# Crystals of space group C2: static permittivity and volume per atom

Calculated static permittivity and volume per atom are tabulated for 10 crystals of space group C2. Calculations were done with r2SCAN in the unnamed code.

| crystal | static relative permittivity | volume per atom (Å³) |
|---|---|---|
| B3BiO6 | 8.6 | 11.37 |
| Zn2Si2As3P | 12.3 | 20.79 |
| Mg3ZnSe2S2 | 7.1 | 23.57 |
| Li2In2SeS3 | 7.8 | 23.66 |
| Mg2GeSnAs2P2 | 11.4 | 24.78 |
| GaPSe2S2 | 8.5 | 24.87 |
| Al2Ag2TeSe3 | 8.8 | 26.07 |
| MgZn3Te2Se2 | 9.4 | 26.57 |
| AlAgSiTe2Se2 | 9.4 | 28.05 |
| Mg2Cd2Te3Se | 8.7 | 32.61 |

The static permittivity ranges from 7.1 for Mg3ZnSe2S2 to 12.3 for Zn2Si2As3P. The volume per atom and the static permittivity vary independently of each other in this set, as far as can be seen.

The mean static permittivity is 8.5 for the 7 crystals that contain selenium and 10.8 for all others. With almost equal volume per atom, 24.78 Å³ for Mg2GeSnAs2P2 and 24.87 Å³ for GaPSe2S2, the two still differ clearly in static permittivity (11.4 and 8.5). Calculations of this kind do not show whether all of these crystals can be made. Some exist only on paper.